Progress table: shear modulus, bulk modulus and transverse speed of sound of crystals that contain caesium

This report covers 10 crystals that contain caesium. For each of them I calculated the shear modulus, bulk modulus and transverse speed of sound with SevenNet-0+D3(BJ) in SevenNet, and the table gives the values.

| crystal | shear modulus (GPa) | bulk modulus (GPa) | transverse speed of sound (km/s) |
|---|---|---|---|
| CsCdCO3F (P-6m2) | 16.37 | 57.8 | 1.84 |
| Cs2CdTe2O6 (R-3m) | 16.31 | 42.1 | 1.73 |
| Cs2CdS2O6 (R-3m) | 8.22 | 30.9 | 1.32 |
| Cs2GePbCl6 (Fm-3m) | 9.73 | 26.5 | 1.59 |
| CsSnI2Br (Imma) | 8.01 | 18.3 | 1.35 |
| CsPbI3 (cubic perovskite) | 5.39 | 17.1 | 1.06 |
| CsSnI3 (cubic perovskite) | 7.41 | 15.7 | 1.28 |
| CsRbS (P4/nmm) | 5.42 | 15.6 | 1.24 |
| CsSrI3 (cubic perovskite) | 4.77 | 14.0 | 1.11 |
| CsRbPtI6 (F-43m) | 4.01 | 13.1 | 0.85 |

I find the highest transverse speed of sound for CsCdCO3F, at 1.84 km/s, and the lowest transverse speed of sound for CsRbPtI6, at 0.85 km/s. As far as I can see, the shear modulus tends to follow the transverse speed of sound: where the transverse speed of sound is higher, the shear modulus is usually higher too.

The trend fails for CsSnI2Br and Cs2CdS2O6. CsSnI2Br leads in transverse speed of sound, 1.35 km/s to 1.32 km/s, and yet its shear modulus of 8.01 GPa is lower than the 8.22 GPa of Cs2CdS2O6. Averaged over the 3 crystals that contain cadmium, the transverse speed of sound is 1.63 km/s. For the rest it is 1.21 km/s.

I should add that these calculations say nothing about whether every one of these crystals can be made. Some exist only on paper.